# Calculated lattice parameter c and minimum optical phonon frequency for crystals with the hcp structure

The lattice parameter c and minimum optical phonon frequency in the following table were computed in UPET 0.3.1 with PET-MAD-S 1.6, for 19 crystals with the hcp structure.

| crystal | c (Å) | min. optical phonon at Γ (cm⁻¹) |
|---|---|---|
| Nb | 5.3200 | -73 |
| Ta | 5.1175 | -50 |
| Au | 4.8970 | 39 |
| Lu | 5.5333 | 51 |
| Ag | 4.7889 | 67 |
| Pd | 4.5759 | 71 |
| Hf | 5.0796 | 82 |
| Zr | 5.1871 | 88 |
| Ir | 4.4456 | 101 |
| Cu | 4.1420 | 110 |
| Re | 4.4662 | 116 |
| Mg | 5.1741 | 122 |
| Li | 5.1089 | 127 |
| Rh | 4.3726 | 133 |
| Al | 4.6614 | 159 |
| Os | 4.3282 | 161 |
| Ru | 4.2703 | 188 |
| Fe | 3.8513 | 247 |
| Be | 3.5667 | 464 |

- The lowest minimum optical phonon frequency belongs to Nb, at -73 cm⁻¹. The highest belongs to Be, at 464 cm⁻¹.
- On the whole, the minimum optical phonon frequency tends to be lower where the lattice parameter c is larger.
- Mg and Pd go against this. The lattice parameter c of Mg is larger (5.1741 Å against 4.5759 Å), but its minimum optical phonon frequency is higher than that of Pd (122 cm⁻¹ against 71 cm⁻¹).
- Zr and Au go against the tendency as well: Zr has the larger lattice parameter c (5.1871 Å against 4.8970 Å), yet its minimum optical phonon frequency of 88 cm⁻¹ is higher than the 39 cm⁻¹ of Au.

A negative entry in the phonon frequencies is not an error. It marks an imaginary frequency, which means this form of the structure is not stable.